**Computed net spin moment per atom, formation energy and elastic constant C11 across crystals of space group P4/mmm that contain oxygen**

This section collects net spin moment per atom, formation energy and elastic constant C11 for 10 crystals of space group P4/mmm that contain oxygen. The values are results of PBEsol calculations carried out with the unnamed plane-wave code.

| crystal | net moment per atom (μB) | formation energy (eV/atom) | C11 (GPa) |
|---|---|---|---|
| MgCo3O4 | 1.01 | -1.078 | 188.68 |
| Ba2MnFeO6 | 0.67 | -2.134 | 263.13 |
| Ca3MnO4 | 0.62 | -2.554 | 218.01 |
| Ba2MnCrO6 | 0.50 | -2.333 | 277.36 |
| Ba2NbFeO6 | 0.39 | -2.594 | 309.53 |
| Ca2TiFeO6 | 0.33 | -2.619 | 331.33 |
| Ba2VMnO6 | 0.30 | -2.559 | 290.18 |
| Ba2RuPbO6 | 0.27 | -1.765 | 224.61 |
| Ba2TaRuO6 | 0.09 | -2.539 | 336.07 |
| Ba2TiRuO6 | 0.03 | -2.558 | 303.12 |

At the upper end of the formation energy column stands MgCo3O4 with -1.078 eV/atom. At the lower end stands Ca2TiFeO6 with -2.619 eV/atom. There is a general tendency for the elastic constant C11 to be lower in crystals whose formation energy is higher. An exception is found in Ba2TaRuO6 and Ba2VMnO6. The formation energy is -2.539 eV/atom for Ba2TaRuO6 and -2.559 eV/atom for Ba2VMnO6, so Ba2TaRuO6 has the higher formation energy, while its elastic constant C11, 336.07 GPa, is higher than that of Ba2VMnO6, 290.18 GPa. The comparison of Ba2MnFeO6 with Ca3MnO4 also runs against the tendency. Although the formation energy of Ba2MnFeO6 is higher (-2.134 eV/atom against -2.554 eV/atom), its elastic constant C11 of 263.13 GPa is higher than the 218.01 GPa found for Ca3MnO4. Although Ca3MnO4 and Ba2VMnO6 are very close in formation energy, at -2.554 eV/atom and -2.559 eV/atom, their values of the elastic constant C11, 218.01 GPa and 290.18 GPa, are clearly apart.